### Table of mean nearest-neighbour distance and ionisation energy for films that contain tellurium

Using the unnamed code, the mean nearest-neighbour distance and ionisation energy of the 7 films that contain tellurium collected in this table were computed with PBE.

| crystal | crystal structure | film | mean nearest-neighbour distance (Å) | ionisation energy (eV) |
|---|---|---|---|---|
| BeCdTeSe(11-20) | P3m1 | 10.4 Å | 2.3673 | 5.515 |
| Zn3Cd3TeSe3S2(10-10) | P31m | 18.9 Å | 2.4627 | 5.613 |
| Zn2Cd2Hg2Te3S3(010) | – | 9 Å, S at the surface | 2.5468 | 5.450 |
| Bi2Sb2Te5Se(010) | Cm | 4.3 Å | 2.7713 | 5.004 |
| MgCdTe2(11-20) | R3m | 11.6 Å | 2.7931 | 5.526 |
| K2SiPbTe4(010) | C2/m | 4.2 Å | 2.8744 | 4.762 |
| Sn4PbTe4Se(110) | I4mm | 6.4 Å | 2.9251 | 4.123 |

Crystals with a larger mean nearest-neighbour distance tend to have a lower ionisation energy. An exception is MgCdTe2(11-20): its mean nearest-neighbour distance (2.7931 Å) is larger than that of Zn2Cd2Hg2Te3S3(010) (2.5468 Å), yet its ionisation energy, 5.526 eV, is higher than that of Zn2Cd2Hg2Te3S3(010) (5.450 eV). Of all entries, Sn4PbTe4Se(110) has the lowest ionisation energy at 4.123 eV, whereas Zn3Cd3TeSe3S2(10-10) reaches 5.613 eV, the highest ionisation energy listed. Averaged over the 4 entries that contain cadmium, the ionisation energy is 5.526 eV, whereas the remaining crystals average 4.630 eV.